## Poisson's ratio, volume per atom, longitudinal speed of sound and shear modulus for a set of crystals that contain calcium

Listed below are 18 crystals that contain calcium with their Poisson's ratio, volume per atom, longitudinal speed of sound and shear modulus. The values were calculated in VASP at the PBEsol level. Not all of the crystals here are known to be makeable. Calculations of this kind did not decide this, and some exist only on paper.

| crystal | structure | Poisson's ratio | volume per atom (Å³) | longitudinal speed of sound (km/s) | shear modulus (GPa) |
|---|---|---|---|---|---|
| CaIn | CsCl type | 0.2499 | 27.4 | 3.83 | 23.0 |
| CaAg2S2 | P-3m1 | 0.3132 | 19.8 | 4.55 | 30.2 |
| Ca2Si | antifluorite | 0.2323 | 29.8 | 6.02 | 25.4 |
| CaNi2Si2 | I4/mmm | 0.2836 | 14.9 | 6.37 | 58.3 |
| SrCa3F8 | Pm-3m | 0.2973 | 14.0 | 6.17 | 39.2 |
| Ca3La3CdPb | R-3m | 0.2594 | 31.3 | 3.20 | 18.9 |
| CaMg2Bi2 | P-3m1 | 0.2408 | 29.5 | 3.51 | 24.0 |
| Ca2TiSnO6 | R3 | 0.3130 | 12.7 | 6.97 | 59.2 |
| SrCaTe2 | P4/mmm | 0.2456 | 33.8 | 3.83 | 23.2 |
| CaH2 | fluorite | 0.2143 | 12.9 | 7.05 | 32.5 |
| Ca4Se3S | Pm-3m | 0.2263 | 24.6 | 5.32 | 36.2 |
| Ca2PdO3 | Immm | 0.2754 | 12.9 | 6.49 | 65.5 |
| SrCaFe4As4 | Cmmm | 0.2283 | 16.5 | 5.09 | 59.8 |
| NaCaO2 | P4/mmm | 0.3145 | 13.3 | 6.58 | 34.7 |
| Sr2CaBiN | P4/mmm | 0.1750 | 26.2 | 4.39 | 42.2 |
| Ca3SiS | Imma | 0.3177 | 27.5 | 5.45 | 17.3 |
| CaSe | rock salt | 0.2275 | 25.4 | 5.02 | 34.7 |
| CaAuBi | half-Heusler | 0.2931 | 26.8 | 3.25 | 28.5 |

In most cases, a higher longitudinal speed of sound went with a smaller volume per atom. The tendency did not hold for Ca2Si and CaAg2S2. Ca2Si had a longitudinal speed of sound of 6.02 km/s and a volume per atom of 29.8 Å³, while CaAg2S2 had 4.55 km/s and 19.8 Å³, so the higher longitudinal speed of sound came with the larger volume per atom. The volume per atom ranged from 12.7 Å³ for Ca2TiSnO6 to 33.8 Å³ for SrCaTe2.